Crystals of space group Pmmm that contain platinum: lattice parameter a, density, maximum atomic spin moment and formation energy

Below are 9 crystals of space group Pmmm that contain platinum. We calculated their lattice parameter a, density, maximum atomic spin moment and formation energy with PBE, using Quantum ESPRESSO 7.5.

| crystal | a (Å) | density (g/cm³) | max. spin moment of an atom (μB) | formation energy (eV/atom) |
|---|---|---|---|---|
| Fe2NiPt | 2.65 | 11.9 | 2.82 | −0.1553 |
| MnNi2Pt | 2.70 | 11.9 | 3.51 | −0.1432 |
| FePt2Re | 2.73 | 18.1 | 2.78 | −0.0699 |
| CrFePt2 | 2.75 | 14.7 | 2.99 | −0.2691 |
| MnFeCo5Pt | 3.62 | 10.4 | 3.03 | −0.0090 |
| MnCoNi5Pt | 3.65 | 10.5 | 3.36 | −0.0711 |
| MnFeNiPt | 3.65 | 11.6 | 3.34 | −0.1500 |
| MnNiPdPt | 3.70 | 12.4 | 3.64 | −0.2443 |
| MnFePd5Pt | 3.92 | 11.7 | 3.90 | −0.2055 |

- Fe2NiPt has the smallest lattice parameter a of all entries. MnFePd5Pt has the largest lattice parameter a.
- Crystals with a larger maximum atomic spin moment tend to have a larger lattice parameter a as well.
- Take MnNi2Pt and MnFeCo5Pt. The maximum atomic spin moment of MnNi2Pt is larger (3.51 μB vs. 3.03 μB), but its lattice parameter a is smaller (2.70 Å vs. 3.62 Å). This goes against the trend.
- Compare CrFePt2 and MnFeCo5Pt. The maximum atomic spin moment is nearly equal (2.99 μB and 3.03 μB). The lattice parameter a, however, is 2.75 Å and 3.62 Å.
- 6 crystals in the table contain manganese. Their mean lattice parameter a is 3.54 Å. For the others, the mean is 2.71 Å.